# Crystals of space group P-6 that contain arsenic, maximum atomic spin moment, formation energy and lattice parameter c

Table of maximum atomic spin moment, formation energy and lattice parameter c for 12 crystals of space group P-6 that contain arsenic. The calculations were done in VASP 6.6.1 with PBE. Mean atomic mass is worked out from the formula, not computed in the runs.

```
crystal	max. spin moment of an atom (μB)	formation energy (eV/atom)	mean atomic mass (u)	c (Å)
Lu2Ni12As7	0.0	-0.51	75.2	3.798
Y2Ni12As7	0.0	-0.54	67.0	3.845
V2Co9Ni3As7	2.1	-0.21	63.5	3.568
K2Ni12As7	0.0	-0.26	62.2	3.835
Ca2Mn3Ni9As7	3.2	-0.49	61.8	3.836
Ca5Ni9As7	0.0	-0.65	59.7	3.958
Li2Co12As7	0.4	-0.30	59.3	3.590
Li2Ni12As7	0.0	-0.36	59.2	3.686
Mn3Co3As2P	3.0	-0.38	58.0	3.554
Co3Ni11As4P3	0.0	-0.32	57.9	3.297
Ca2V12As4P3	0.0	-0.64	51.6	3.406
Cr12AsP6	2.2	-0.36	46.6	3.418
```

In most cases the crystal with the higher mean atomic mass also has the larger lattice parameter c. Lu2Ni12As7 and Ca5Ni9As7 don't fit this. The mean atomic mass of Lu2Ni12As7 is higher (75.2 u vs. 59.7 u), but its lattice parameter c of 3.798 Å is smaller than the 3.958 Å of Ca5Ni9As7. Mean lattice parameter c: 3.419 Å for the 4 crystals that contain phosphorus, 3.764 Å for all others. The lattice parameter c of Ca5Ni9As7 is largest in the table at 3.958 Å, while that of Co3Ni11As4P3 is smallest at 3.297 Å.